### Surface energy and mean nearest-neighbour distance for a set of films with (010) faces

We calculated the surface energy and mean nearest-neighbour distance of 16 films with (010) faces with MACE-MPA-0, using MACE 0.3.16, and collected the results in the table below.

```
crystal        crystal structure    film  surface energy (J/m²)  mean nearest-neighbour distance (Å)
PdSe2(010)                  Pa-3  12.5 Å                    0.2                               2.4682
ZrVSe4(010)                   Pc  12.6 Å                    0.6                               2.5558
Ga3AlAs4(010)                 Cm   8.2 Å                    0.6                               2.4641
NiSb2(010)                  Pnnm   9.4 Å                    0.6                               2.5277
TiVO4(010)                    Pc   9.1 Å                    0.6                               1.8473
TiO2(010)                   Pbca   9.3 Å                    0.7                               1.8427
TiZnO3(010)               Pna2_1   7.6 Å                    1.0                               1.8924
WP2(010)                  Cmc2_1  11.2 Å                    1.2                               2.2797
ScMnAu4(010)                C2/m   5.4 Å                    1.2                               2.7982
Ga3Pd7(010)                 C2/m   6.2 Å                    1.4                               2.5470
NiPtSi2(010)              Pmc2_1   5.9 Å                    1.8                               2.3017
ZrSi(010)                   Cmcm  14.9 Å                    1.9                               2.5967
TiSi2(010)                  Fddd  12.3 Å                    2.0                               2.5365
Ge2SiN4(010)              P2_1/m   7.6 Å                    2.0                               1.7448
Co4Rh(010)                  Immm   5.2 Å                    2.4                               2.4657
HfO2(010)               P2_12_12  10.3 Å                    2.7                               2.0139
```

The highest surface energy in the table belongs to HfO2(010) (2.7 J/m²), and the lowest to PdSe2(010) (0.2 J/m²). Comparing the surface energy with the mean nearest-neighbour distance across the table shows no clear pattern.